Calculations with PBEsol in Quantum ESPRESSO were made for 10 sheets that contain bismuth, and the band gap and ionisation energy obtained from them are listed below.

```
crystal        band gap (eV)  ionisation energy (eV)
BiSb3Te6                 0.7                    5.06
BiSb3Te4Se2              0.7                    5.09
BiSb3Te2Se2S2            0.6                    5.20
Bi2Te2Se                 0.8                    5.43
SrBi2Te4                 1.2                    5.64
GeSnBi4S8                0.5                    5.84
BiAsS3                   1.3                    5.85
YBiCl2O2                 3.7                    6.96
BiClO                    2.7                    7.34
NaBiCl4                  2.8                    7.51
```

In most cases, a crystal with a larger band gap than another also had a higher ionisation energy. This did not hold for BiSb3Te6 and GeSnBi4S8. The band gap of BiSb3Te6 was larger (0.7 eV against 0.5 eV), while its ionisation energy was lower (5.06 eV against 5.84 eV).